Calculations with PBE, carried out in Quantum ESPRESSO, give the band gap and formation energy of the 14 crystals of space group R3m that contain tellurium listed below. Unlike the other columns, the mean atomic mass is not calculated but follows directly from the formula.

| crystal | band gap (eV) | mean atomic mass (u) | formation energy (eV/atom) |
|---|---|---|---|
| CdPb4Te4Se | 0.721 | 153 | -0.409 |
| SrAu4TeC | 0.000 | 145 | 0.266 |
| ZnHg3Te3Se | 0.000 | 141 | -0.234 |
| HgZnTe2 | 0.000 | 130 | -0.279 |
| Mg2Hg3Te4Se | 0.000 | 124 | -0.452 |
| CdSnTe3 | 0.000 | 123 | -0.171 |
| Zn5Pb2Te6S | 0.000 | 110 | -0.380 |
| SrAg4TeC | 0.000 | 94 | 0.270 |
| Zn5Te4S | 0.500 | 87 | -0.484 |
| Ge4TeSe3 | 0.301 | 82 | -0.179 |
| SrCu4TeC | 0.000 | 69 | 0.184 |
| Zn5Te2S3 | 0.250 | 68 | -0.615 |
| Zn4TeSeS2 | 0.236 | 67 | -0.647 |
| Mg5Te3Se2 | 1.757 | 66 | -1.004 |

At one end of the range lies SrAg4TeC, with a formation energy of 0.270 eV/atom. At the other lies Mg5Te3Se2, with -1.004 eV/atom. On the whole, a higher formation energy goes with a smaller band gap in this table. Compared with Mg2Hg3Te4Se, Ge4TeSe3 has the higher formation energy (-0.179 eV/atom against -0.452 eV/atom). Even so, its band gap is larger: 0.301 eV against 0.000 eV. In the comparison of CdPb4Te4Se with Zn4TeSeS2, the tendency is broken once more. Here CdPb4Te4Se has the higher formation energy of the two, at -0.409 eV/atom against -0.647 eV/atom, whereas its band gap of 0.721 eV is larger than the 0.236 eV of Zn4TeSeS2. No single direction holds for the formation energy along SrCu4TeC 0.184 eV/atom, SrAg4TeC 0.270 eV/atom, SrAu4TeC 0.266 eV/atom, although only one element changes down its group. The 3 crystals that contain carbon have a mean formation energy of 0.240 eV/atom, the others one of -0.441 eV/atom.